Films that contain lanthanum: calculated surface energy and mean nearest-neighbour distance

We report the surface energy and mean nearest-neighbour distance of 10 films that contain lanthanum, calculated at the PBEsol level with the unnamed plane-wave code.

```
crystal	crystal structure	film	surface energy (J/m²)	mean nearest-neighbour distance (Å)
LaAs2(010)	P2_1/c	6.8 Å	0.721	2.65
LaSO(110)	Cmce	10.7 Å	0.965	2.21
La2Al2I(11-20)	P6_3/mmc	8.7 Å	0.978	2.95
LaMnAs(100)	P4/nmm	4.0 Å	1.182	2.41
LaTiAl4(11-20)	P6/mmm	4.5 Å	1.323	2.79
LaTiGe2(001)	Cmcm	8.3 Å	1.437	2.69
Ba3LaAs2(100)	Immm	9.3 Å	0.417	3.13
LaCoSi(100)	P4/nmm	10.0 Å	1.298	2.45
LaTaSiGeO8(100)	I-4m2	10.4 Å	0.627	1.78
La5As4P(010)	Immm	9.1 Å	0.659	2.99
```

No clear relationship between the surface energy and the mean nearest-neighbour distance emerges from this table. For LaSO(110) and La2Al2I(11-20), the surface energy differs only slightly (0.965 J/m² versus 0.978 J/m²), while the mean nearest-neighbour distance differs clearly (2.21 Å versus 2.95 Å).